## Computed formation energy, volume per atom and density across crystals that contain lanthanum

We report the formation energy, volume per atom and density of 11 crystals that contain lanthanum, calculated at the PBEsol level with VASP.

| crystal | structure | formation energy (eV/atom) | volume per atom (Å³) | density (g/cm³) |
|---|---|---|---|---|
| La5Sn3Cl | P6_3/mcm | -1.089 | 29.629 | 6.763 |
| LaInGe | P6_3/mmc | -0.594 | 25.259 | 7.152 |
| La4Se3SO2 | Pmc2_1 | -2.624 | 24.217 | 5.873 |
| LaCeRu2Sn2 | P-6m2 | -0.389 | 21.808 | 9.119 |
| LaSeO | Cmce | -2.661 | 20.256 | 6.391 |
| La4SeSO4 | C2/m | -3.207 | 19.663 | 6.170 |
| LaClO | P4/nmm | -3.269 | 18.888 | 5.578 |
| LaSmCu2Rh2 | Imm2 | -0.450 | 17.264 | 9.974 |
| La2O3 | R-3c | -3.467 | 17.113 | 6.323 |
| La2CrFeO6 | R-3 | -2.699 | 11.592 | 6.899 |
| LaYAl2O6 | R-3 | -3.441 | 10.434 | 6.012 |

- Crystals with a higher density tend to have a higher formation energy as well.
- Compared with La4Se3SO2, La2O3 has a higher density (6.323 g/cm³ versus 5.873 g/cm³) and yet a lower formation energy (-3.467 eV/atom versus -2.624 eV/atom).
- Across the set, formation energy spans -3.467 eV/atom (La2O3) to -0.389 eV/atom (LaCeRu2Sn2).
- Crystals that contain oxygen (7 in total) have a mean formation energy of -3.053 eV/atom, against -0.630 eV/atom for the others.